# Calculated density and minimum direct gap of crystals that contain strontium

Calculations with PBE, run in VASP, provide the density and minimum direct gap of the 8 crystals that contain strontium listed below. Because PBE generally overestimates volumes slightly, the resulting densities are usually a little too low.

| crystal | structure | density (g/cm³) | minimum direct gap (eV) |
|---|---|---|---|
| SrCaZr2O6 | Pmm2 | 4.62 | 3.637 |
| Sr2ZrO4 | Pbam | 5.11 | 3.540 |
| SrZrTiPbO6 | Pmm2 | 6.33 | 2.772 |
| Sr2Bi2O5 | P2_1/c | 6.92 | 2.237 |
| Ba2SrHfTi2O9 | Cmmm | 6.46 | 2.206 |
| SrTiO3 | P4/mbm | 4.98 | 1.894 |
| SrSn2PbO6 | Pmm2 | 7.37 | 1.709 |
| Sr2VIrO6 | I4/m | 7.08 | 0.179 |

A higher density is usually accompanied by a smaller minimum direct gap in this table. Not every crystal fits. SrZrTiPbO6 has a higher density than SrTiO3 (6.33 g/cm³ against 4.98 g/cm³), but a larger minimum direct gap (2.772 eV against 1.894 eV).

The density is highest for SrSn2PbO6, with 7.37 g/cm³, and lowest for SrCaZr2O6, with 4.62 g/cm³. Averaged over the 3 crystals that contain zirconium, the density is 5.35 g/cm³. For the remaining crystals the average is 6.56 g/cm³.